The table lists band gap, ionisation energy and electron affinity for 15 films that contain gallium. We compute all values with LDA in GPAW. Before these calculations, another method, PBE, relaxes the crystal structures.

```
crystal           crystal structure                    film  band gap (eV)  ionisation energy (eV)  electron affinity (eV)
Ga4SbAsP2(11-20)                  –  8 Å, As at the surface           1.18                    5.39                   4.203
GaCuSe2(110)                  I-42d                   4.0 Å           1.74                    5.84                   4.102
Ga4As3P(010)                     Cm                  10.1 Å           0.86                    5.15                   4.290
AlGaBiAs(11-20)                 R3m                   8.6 Å           0.56                    4.80                   4.245
GaInN2(010)                  Pmc2_1                  17.7 Å           0.41                    5.45                   5.044
GaAlN2(11-20)                  P3m1                   6.3 Å           2.17                    6.18                   4.009
Ga4BiSbP2(11-20)                  –  8 Å, Bi at the surface           0.93                    4.91                   3.985
AlGaSbP(11-20)                  R3m                   4.1 Å           1.64                    5.62                   3.975
GaAlP2(11-20)                  P3m1                   3.9 Å           2.00                    6.06                   4.060
AlGa3AsP3(010)                   Cm                   9.8 Å           0.91                    5.52                   4.606
Ga3As2N(100)                   Imm2                   5.7 Å           0.66                    5.30                   4.642
AlGaInAs3(11-20)               P3m1                   4.2 Å           1.72                    5.42                   3.710
GaInAsN(11-20)                  R3m                   7.4 Å           0.21                    4.85                   4.643
GaCuS2(110)                   I-42d                   7.6 Å           1.18                    5.43                   4.253
Ga2PN(11-20)                   P3m1                   7.1 Å           0.99                    5.55                   4.554
```

The band gap and the electron affinity tend to move in opposite directions: a larger band gap usually comes with a smaller electron affinity. GaCuSe2(110) and Ga4BiSbP2(11-20) do not fit the tendency. With the larger band gap (1.74 eV against 0.93 eV), GaCuSe2(110) still has the larger electron affinity (4.102 eV against 3.985 eV). One more counterexample comes from GaAlN2(11-20) and AlGaInAs3(11-20). For band gap, we get 2.17 eV for GaAlN2(11-20) and 1.72 eV for AlGaInAs3(11-20). For electron affinity, we get 4.009 eV for GaAlN2(11-20) and 3.710 eV for AlGaInAs3(11-20). So GaAlN2(11-20) has the larger band gap but the larger electron affinity. The electron affinity is largest for GaInN2(010) (5.044 eV) and smallest for AlGaInAs3(11-20) (3.710 eV). Mean electron affinity: 4.578 eV for the 5 crystals that contain nitrogen, 4.143 eV for all others.